## Crystals of space group C2/m: volume per atom, density of states near the Fermi level and density

I calculated the volume per atom, density of states near the Fermi level and density of 11 crystals of space group C2/m with vdW-DF-cx. The program used was SIESTA. The results are collected in the table.

```
crystal    volume per atom (Å³)  DOS within 0.2 eV of the Fermi level (states/eV per atom)  density (g/cm³)
HfSnS4                    22.37                                                       0.12              5.3
NbSbCl8                   26.95                                                       0.18              3.1
Al3Cu3Ag2                 14.24                                                       0.22              7.1
MoP2                      14.61                                                       0.23              6.0
YCBr                      21.20                                                       0.27              4.7
Al3Ni2Cu3                 12.24                                                       0.34              6.6
HgSe3N                    21.89                                                       0.35              6.9
SiGePb2                   31.23                                                       0.38              6.8
HfW3N4                    10.45                                                       0.38             15.6
ScFeBi2O6                 12.54                                                       0.48              8.1
NbPt2Se6                  21.80                                                       0.61              8.1
```

In most cases, a higher density of states near the Fermi level goes with a higher density. One exception can be seen when Al3Ni2Cu3 is compared with Al3Cu3Ag2. Al3Ni2Cu3 has the higher density of states near the Fermi level, 0.34 states/eV per atom against 0.22 states/eV per atom. But its density is lower, 6.6 g/cm³ against 7.1 g/cm³. The table spans values of the density from 3.1 g/cm³ to 15.6 g/cm³. The top value is found for HfW3N4. The bottom value is found for NbSbCl8.